Mean nearest-neighbour distance and lattice parameter c in a set of crystals of space group P4/mmm that contain bromine

For 10 crystals of space group P4/mmm that contain bromine, the mean nearest-neighbour distance and lattice parameter c were obtained from SCAN calculations carried out with VASP 6.6.1, and the results are collected in the following table.

\begin{tabular}{lrr}
\hline
crystal & mean nearest-neighbour distance (Å) & c (Å) \\
\hline
K2PdBr4 & 2.7164 & 4.2638 \\
Mg2SnPBr3 & 2.8030 & 5.6779 \\
Ca2SnPBr3 & 2.9310 & 5.8516 \\
CsSnBrCl2 & 3.0367 & 5.8482 \\
KCdI2Br & 3.0838 & 5.4565 \\
CsGeI2Br & 3.1145 & 5.5515 \\
CsSnI2Br & 3.2596 & 5.8027 \\
RbPbI2Br & 3.3005 & 5.8729 \\
CsPbI2Br & 3.3049 & 5.8951 \\
KBaI2Br & 3.4982 & 6.1876 \\
\hline
\end{tabular}

The mean nearest-neighbour distance is largest for KBaI2Br, with 3.4982 Å, and smallest for K2PdBr4, with 2.7164 Å. As a rule, those crystals whose mean nearest-neighbour distance is larger also have a lattice parameter c that is larger. Not every crystal fits. CsGeI2Br has a larger mean nearest-neighbour distance than Ca2SnPBr3 (3.1145 Å against 2.9310 Å), but a smaller lattice parameter c (5.5515 Å against 5.8516 Å). A steady rise in the mean nearest-neighbour distance is seen down the group in the series CsGeI2Br 3.1145 Å, CsSnI2Br 3.2596 Å, CsPbI2Br 3.3049 Å.

Not every crystal considered here is necessarily one that can be made, because calculations of this kind do not show this, and some exist only on paper.